The table lists the defect formation energy and density of states near the Fermi level of 13 point defects in crystals that contain carbon, all calculated with PBEsol in Quantum ESPRESSO 7.5.

```
crystal    crystal structure                                                                               defect  defect formation energy (eV)  DOS within 0.4 eV of the Fermi level (states/eV per atom)
MoSiC2                 P-4m2                                                  Si-on-Mo antisite, cell of 32 atoms                          −1.7                                                       0.60
Ti5P4C                  R-3m                                            P vacancy (site 1 of 2), cell of 29 atoms                           1.7                                                       0.54
Hf4Al2CN               P-3m1                                                          N vacancy, cell of 31 atoms                           4.9                                                       0.44
NbVC2                   R-3m                                                     N interstitial, cell of 29 atoms                           2.2                                                       0.43
Ta2W2CN                 P2/m                                                          W vacancy, cell of 23 atoms                           2.0                                                       0.40
Ta2Mo2CN3               P3m1                                           Mo vacancy (site 2 of 2), cell of 31 atoms                           1.3                                                       0.38
Zr5Al2C3                R-3m                                    Al-on-Zr antisite (site 1 of 3), cell of 30 atoms                           3.7                                                       0.35
Ti3CN2                  Immm                                                    N-on-C antisite, cell of 30 atoms                          −1.9                                                       0.35
LaNi2B2C              I4/mmm                                                         La vacancy, cell of 29 atoms                           4.8                                                       0.32
Ta6CN2                  P312                                      C-on-N antisite (site 1 of 2), cell of 27 atoms                           1.3                                                       0.31
ZrWC2                   R-3m                                                   Zr-on-W antisite, cell of 28 atoms                          −1.6                                                       0.30
Ge7C                     R3m  Ge vacancy (site 1 of 3), −1.6% biaxial strain in the (111) plane, cell of 31 atoms                           1.5                                                       0.28
HfTaC2                  R-3m                                                  Ta-on-Hf antisite, cell of 28 atoms                           0.8                                                       0.27
```

The defect formation energy and the density of states near the Fermi level show no clear relation in this table. No crystal in the table exceeds the defect formation energy of the N vacancy in Hf4Al2CN, and none falls below that of the N-on-C antisite in Ti3CN2. The pure elements serve as the source and sink of atoms for the defect energies, and the defects carry no charge.